### Point defects in crystals that contain molybdenum: maximum shift of a host atom and outward shift of the neighbours

I calculated the maximum shift of a host atom and outward shift of the neighbours of 10 point defects in crystals that contain molybdenum with LDA in the unnamed plane-wave code, and the table below lists the results.

```
crystal	crystal structure	defect	max. shift of a host atom (Å)	mean outward shift of neighbours (Å)
Nb2MoN3	Cmcm	Nb vacancy, cell of 35 atoms	0.106	0.09
WMoSi4	Cmmm	W vacancy, cell of 47 atoms	0.070	-0.05
W3Mo5N8	Pm	Mo vacancy (site 4 of 5), cell of 31 atoms	0.170	0.02
MoSn2	P6_222	Mo vacancy, cell of 26 atoms	0.073	-0.02
Nb2PtIrMo4	Pm	Mo-on-Nb antisite (site 2 of 2), cell of 32 atoms	0.070	-0.02
VMoN2	P6_3/mmc	Mo vacancy, cell of 31 atoms	0.141	0.04
Ru3Mo	P6_3/mmc	Mo vacancy, cell of 23 atoms	0.073	-0.03
MnMoO4	P2/c	Mo vacancy, cell of 23 atoms	0.258	0.08
ReMoS4	–	Re vacancy, sheet, cell of 35 atoms	0.187	0.00
WMoN2	P3m1	Mo vacancy (site 1 of 2), cell of 31 atoms	0.164	0.02
```

I get the smallest outward shift of the neighbours for the W vacancy in WMoSi4 (-0.05 Å) and the largest outward shift of the neighbours for the Nb vacancy in Nb2MoN3 (0.09 Å). Crystals with a larger maximum shift of a host atom mostly have a larger outward shift of the neighbours as well, though not in every case. One exception is the Re vacancy in ReMoS4: its maximum shift of a host atom is larger than that of the Nb vacancy in Nb2MoN3 (0.187 Å against 0.106 Å), yet its outward shift of the neighbours is smaller (0.00 Å against 0.09 Å). Mean outward shift of the neighbours: 0.04 Å over the 4 crystals that contain nitrogen, -0.01 Å over all others.